### Gap between filled and empty levels and maximum atomic spin moment for a set of point defects in crystals that contain titanium

The gap between filled and empty levels and maximum atomic spin moment of 12 point defects in crystals that contain titanium are collected here. Each value is the result of a calculation with LDA in CP2K. The structures come from an earlier relaxation with PBEsol.

\begin{tabular}{lrrrr}
\hline
crystal & crystal structure & defect & gap between filled and empty levels (eV) & max. spin moment of an atom (μB) \\
\hline
ZrTiO4 & Cm & 25\% V & 0.46 & 0.984 \\
TiO2 & Imma & 2.78\% N, +3\% biaxial strain in the (100) plane & 0.43 & 0.753 \\
TiSiO4 & P2 & Cl-doped, cell of 36 atoms & 0.39 & 0.474 \\
Ti3GeO8 & C222 & 4.17\% N & 0.38 & 0.719 \\
La2Ti2O7 & Cmc2\_1 & In-doped, cell of 44 atoms & 0.28 & 0.482 \\
PbTiO3 & P4mm & 12.5\% Bi & 0.19 & 0.223 \\
TiGeO4 & Cmmm & Ge vacancy, cell of 23 atoms & 0.08 & 1.033 \\
TiGeO3 & – & 16.7\% Sb, sheet & 0.05 & 0.149 \\
ZrTiPb2O6 & P4mm & O vacancy (next to 1 Ti), cell of 29 atoms & 0.00 & 0.023 \\
Ti3Zn2O8 & R-3m & Zn-on-Ti antisite, cell of 26 atoms & 0.00 & 0.353 \\
TiP2O7 & Pa-3 & Ge-doped, cell of 40 atoms & 0.00 & 0.081 \\
TiPN3 & Amm2 & P vacancy, cell of 29 atoms & 0.00 & 0.407 \\
\hline
\end{tabular}

The maximum atomic spin moment mostly follows the gap between filled and empty levels. A larger gap between filled and empty levels usually comes with a larger maximum atomic spin moment. Not every crystal fits. Cl-doped TiSiO4 has the larger gap between filled and empty levels (0.39 eV, against 0.08 eV for the Ge vacancy in TiGeO4) but the smaller maximum atomic spin moment (0.474 μB, against 1.033 μB).